# Values of effective electron mass, minimum direct gap, effective hole mass and volume per atom in a set of crystals that contain nitrogen

For 7 crystals that contain nitrogen, the effective electron mass, minimum direct gap, effective hole mass and volume per atom were calculated with PBE+D3(BJ) using VASP, and the results are collected below.

```
crystal           electron mass (mₑ)  minimum direct gap (eV)  hole mass (mₑ)  volume per atom (Å³)
Si3Ge3N8 (R-3m)                0.352                    2.684             0.8                   9.2
AlB5N6 (R32)                   1.017                    3.764             1.0                   9.5
InH4NF4 (I4/mcm)               0.545                    4.056             1.5                  10.9
Ga2InBN4 (Cm)                  0.188                    1.061             0.4                  10.9
Al2B4PN5 (Amm2)                0.463                    0.987             1.1                  12.6
BaSiN2 (R3m)                   0.242                    1.088             1.7                  15.7
Ta2PdBr3N3 (Cm)                2.393                    0.914             0.7                  18.3
```

Si3Ge3N8 sits at the bottom of the volume per atom range with 9.2 Å³, and Ta2PdBr3N3 at the top with 18.3 Å³. Across the table, a larger volume per atom generally occurs with a smaller minimum direct gap. The trend does not hold for InH4NF4 and Si3Ge3N8, among others: InH4NF4 has the larger volume per atom of the two (10.9 Å³ against 9.2 Å³) but a larger minimum direct gap (4.056 eV against 2.684 eV).